The table below lists the effective electron mass, volume per atom and minimum direct gap of 8 crystals of space group P4/mmm, all calculated with PBEsol in VASP 6.6.1.

```
crystal     electron mass (mₑ)  volume per atom (Å³)  minimum direct gap (eV)
Al7InN8                    0.5                  8.96                     3.60
Ba2SrZr3O9                 0.5                 14.52                     3.40
Ba3HfSn2O9                 0.3                 14.11                     1.85
Ti2SnPb3O9                 0.7                 12.56                     1.72
K2LiInCl6                  0.6                 26.54                     1.66
Ba2MgHgO4                  1.1                 18.26                     1.45
CsScNb2O7                  0.5                 14.80                     1.42
La2ScAlSe6                 0.4                 24.45                     0.66
```

Taken as a whole, the entries with a larger volume per atom show a smaller minimum direct gap in most cases. The trend does not hold for Ba2SrZr3O9 and Ti2SnPb3O9. Although the volume per atom of Ba2SrZr3O9 is larger (14.52 Å³ compared with 12.56 Å³), its minimum direct gap of 3.40 eV is larger than the 1.72 eV of Ti2SnPb3O9. Of all entries, K2LiInCl6 shows the largest volume per atom (26.54 Å³). At the other end stands Al7InN8, with 8.96 Å³.